The calculations covered 17 crystals that contain carbon. They were done in UPET 0.3.1 with PET-MAD-S 1.6. The table records the longitudinal speed of sound, density, Debye temperature and Poisson's ratio for each.

```json
[
  {"crystal": "NbVRuC", "structure": "P-6m2", "longitudinal speed of sound (km/s)": 6.232, "density (g/cm³)": 8.48, "elastic Debye temperature (K)": 421, "Poisson's ratio": 0.36},
  {"crystal": "Nb5MoB3C3", "structure": "P3m1", "longitudinal speed of sound (km/s)": 7.601, "density (g/cm³)": 7.47, "elastic Debye temperature (K)": 533, "Poisson's ratio": 0.35},
  {"crystal": "NbVCN", "structure": "P-6m2", "longitudinal speed of sound (km/s)": 7.503, "density (g/cm³)": 6.02, "elastic Debye temperature (K)": 530, "Poisson's ratio": 0.35},
  {"crystal": "Si2Ge9C5", "structure": "Pm", "longitudinal speed of sound (km/s)": 5.014, "density (g/cm³)": 4.86, "elastic Debye temperature (K)": 335, "Poisson's ratio": 0.33},
  {"crystal": "TaSi4Ge4C", "structure": "Cm", "longitudinal speed of sound (km/s)": 5.179, "density (g/cm³)": 5.13, "elastic Debye temperature (K)": 335, "Poisson's ratio": 0.31},
  {"crystal": "TaMoSiC", "structure": "R3m", "longitudinal speed of sound (km/s)": 5.783, "density (g/cm³)": 9.86, "elastic Debye temperature (K)": 425, "Poisson's ratio": 0.31},
  {"crystal": "HfWSiC", "structure": "R3m", "longitudinal speed of sound (km/s)": 5.178, "density (g/cm³)": 11.91, "elastic Debye temperature (K)": 380, "Poisson's ratio": 0.30},
  {"crystal": "Ta3NbC4", "structure": "Pm-3m", "longitudinal speed of sound (km/s)": 5.837, "density (g/cm³)": 12.74, "elastic Debye temperature (K)": 486, "Poisson's ratio": 0.27},
  {"crystal": "Si5Ge5Sn2C2", "structure": "R3m", "longitudinal speed of sound (km/s)": 5.670, "density (g/cm³)": 4.58, "elastic Debye temperature (K)": 395, "Poisson's ratio": 0.26},
  {"crystal": "Zr3Mo3C2N4", "structure": "P3m1", "longitudinal speed of sound (km/s)": 7.724, "density (g/cm³)": 7.72, "elastic Debye temperature (K)": 646, "Poisson's ratio": 0.26},
  {"crystal": "Si2Ge3C", "structure": "Imm2", "longitudinal speed of sound (km/s)": 6.419, "density (g/cm³)": 4.50, "elastic Debye temperature (K)": 471, "Poisson's ratio": 0.25},
  {"crystal": "TiTa2NbC4", "structure": "R3m", "longitudinal speed of sound (km/s)": 6.562, "density (g/cm³)": 10.47, "elastic Debye temperature (K)": 575, "Poisson's ratio": 0.23},
  {"crystal": "Ca3Hf3Ge2C2", "structure": "P-4m2", "longitudinal speed of sound (km/s)": 4.999, "density (g/cm³)": 7.03, "elastic Debye temperature (K)": 362, "Poisson's ratio": 0.23},
  {"crystal": "Zr3HfNbC3N2", "structure": "Imm2", "longitudinal speed of sound (km/s)": 7.340, "density (g/cm³)": 8.23, "elastic Debye temperature (K)": 625, "Poisson's ratio": 0.22},
  {"crystal": "Ti3TaC4", "structure": "Pm-3m", "longitudinal speed of sound (km/s)": 8.077, "density (g/cm³)": 7.38, "elastic Debye temperature (K)": 735, "Poisson's ratio": 0.21},
  {"crystal": "TiC", "structure": "rock salt", "longitudinal speed of sound (km/s)": 9.994, "density (g/cm³)": 4.85, "elastic Debye temperature (K)": 917, "Poisson's ratio": 0.21},
  {"crystal": "Y3PbC", "structure": "Pm-3m", "longitudinal speed of sound (km/s)": 4.823, "density (g/cm³)": 6.81, "elastic Debye temperature (K)": 335, "Poisson's ratio": 0.21}
]
```

- Ta3NbC4 had the highest density in the table, 12.74 g/cm³. Si2Ge3C had the lowest, 4.50 g/cm³.
- No clear pattern connected density with Debye temperature among these crystals.
- The 5 crystals that contain germanium had a mean density of 5.22 g/cm³. The others averaged 8.49 g/cm³.
- A similar density did not mean a similar Debye temperature. Si2Ge9C5 and TiC had density values of 4.86 g/cm³ and 4.85 g/cm³, but Debye temperature values of 335 K and 917 K.